## Table of mean nearest-neighbour distance, density of states near the Fermi level and Fermi velocity for crystals of three elements

This page collects the mean nearest-neighbour distance, density of states near the Fermi level and Fermi velocity of 10 crystals of three elements, as calculated with MS2 in VASP. The column for mean atomic mass is derived from the formula alone and is not a calculated result.

```
crystal     structure  mean nearest-neighbour distance (Å)  DOS within 0.2 eV of the Fermi level (states/eV per atom)  mean atomic mass (u)  mean Fermi velocity (×10⁵ m/s)
LiIn2Pt       Heusler                                2.812                                                      0.229                107.92                          11.761
GaAlSb2          C222                                2.784                                                      0.347                 85.06                          10.681
Li2MgHg       Heusler                                2.822                                                      0.324                 59.69                          10.155
Pt2SiGe          P4mm                                2.475                                                      0.152                122.72                           7.992
LiRuPb2       Heusler                                2.900                                                      0.460                130.60                           5.197
AlCuIr   half-Heusler                                2.435                                                      0.448                 94.25                           4.977
TaCo2Ir        P4/mmm                                2.614                                                      0.491                122.76                           3.821
ScHf2Nb          Pmm2                                3.025                                                      0.857                123.71                           3.116
HfCoSi   half-Heusler                                2.484                                                      0.706                 88.50                           2.599
Ni2RuGe       Heusler                                2.495                                                      0.947                 72.77                           2.173
```

There is a general tendency here: where the density of states near the Fermi level is higher, the Fermi velocity is usually lower. This does not hold for GaAlSb2 and Pt2SiGe. The density of states near the Fermi level of GaAlSb2 is higher (0.347 states/eV per atom against 0.152 states/eV per atom), but its Fermi velocity of 10.681 ×10⁵ m/s is higher than the 7.992 ×10⁵ m/s of Pt2SiGe. Averaged over the 3 entries that contain lithium, the Fermi velocity comes to 9.038 ×10⁵ m/s, against 5.051 ×10⁵ m/s for the remaining crystals.